Below are 10 films that contain indium. For each, the table gives surface energy and mean nearest-neighbour distance as calculated with PET-OMat-S in UPET.

| crystal | crystal structure | film | surface energy (J/m²) | mean nearest-neighbour distance (Å) |
|---|---|---|---|---|
| LiInAg2(110) | Heusler | 4.7 Å | 0.6 | 2.82 |
| ScInS2(11-20) | P6_3/mmc | 7.3 Å | 0.5 | 2.60 |
| GaInS3(11-20) | R3c | 12.9 Å | -0.1 | 2.32 |
| InAuTe2(11-20) | P3m1 | 6.9 Å | 0.2 | 2.75 |
| Sc4InN5(110) | I4/mmm | 4.5 Å | 1.0 | 2.16 |
| In2Sb2Te5Se(010) | Cm | 6.4 Å | 0.2 | 2.75 |
| Al2Ga2InAs5(11-20) | R3m | 4.1 Å | 0.5 | 2.45 |
| Ga3In3Sb2As4(010) | Cm | 12.8 Å | 0.5 | 2.57 |
| InNi3(111) | Cu3Au type | 4.3 Å | 1.3 | 2.49 |
| AlGa2In2As5(010) | Cm | 4.1 Å | 0.4 | 2.48 |

The largest mean nearest-neighbour distance is that of LiInAg2(110), at 2.82 Å. The smallest mean nearest-neighbour distance is that of Sc4InN5(110), at 2.16 Å. No clear trend connects surface energy with mean nearest-neighbour distance for these crystals.